The mean nearest-neighbour distance and formation energy of 20 crystals of space group I4/mmm were calculated with LDA, using SIESTA 5.4.2, and are collected in the table. Unlike the other quantities, the mean atomic mass is obtained from the formula rather than from the calculations.

| crystal | mean nearest-neighbour distance (Å) | mean atomic mass (u) | formation energy (eV/atom) |
|---|---|---|---|
| SrLi2Nb2O7 | 2.02 | 33 | -3.1213 |
| Sc2AlN3 | 2.08 | 26 | -2.2242 |
| Hf2W3N5 | 2.13 | 98 | -1.2494 |
| Hf3TiH8 | 1.95 | 49 | -0.7724 |
| SrFe2As2 | 2.47 | 70 | -0.6223 |
| SnPb4Se5 | 3.01 | 134 | -0.5671 |
| NbPd3 | 2.72 | 103 | -0.4835 |
| BaMnSb2 | 2.97 | 109 | -0.4742 |
| WSi2 | 2.59 | 80 | -0.4366 |
| SrCu2Ge2 | 2.58 | 72 | -0.4171 |
| BaPt2B2 | 2.39 | 110 | -0.3993 |
| ScAg2 | 2.83 | 87 | -0.3740 |
| Sn4PbTe5 | 3.13 | 132 | -0.3227 |
| Pt3Mo | 2.72 | 170 | -0.3108 |
| V2Ga | 2.53 | 57 | -0.2295 |
| PdBi2 | 2.95 | 175 | -0.1825 |
| LiPt8 | 2.67 | 174 | -0.1779 |
| Ni8Cu2Ag2Sn3Sb | 2.54 | 81 | -0.0611 |
| ZnBi2 | 3.00 | 161 | 0.2201 |
| WAs2 | 2.66 | 111 | 0.2268 |

With 3.13 Å, Sn4PbTe5 shows the largest mean nearest-neighbour distance of the crystals listed, whereas Hf3TiH8 shows the smallest mean nearest-neighbour distance, 1.95 Å. The data show a tendency for the mean nearest-neighbour distance to be larger in crystals whose mean atomic mass is higher. BaPt2B2 and WSi2 run counter to this trend. The mean atomic mass is 110 u for BaPt2B2 and 80 u for WSi2, whereas the mean nearest-neighbour distance is 2.39 Å and 2.59 Å, so that the mean nearest-neighbour distance of BaPt2B2 is smaller despite its higher mean atomic mass. A similar departure occurs for LiPt8 and BaMnSb2. Although LiPt8 has the higher mean atomic mass (174 u, compared with 109 u for BaMnSb2), the mean nearest-neighbour distance of LiPt8 is smaller, at 2.67 Å against 2.97 Å.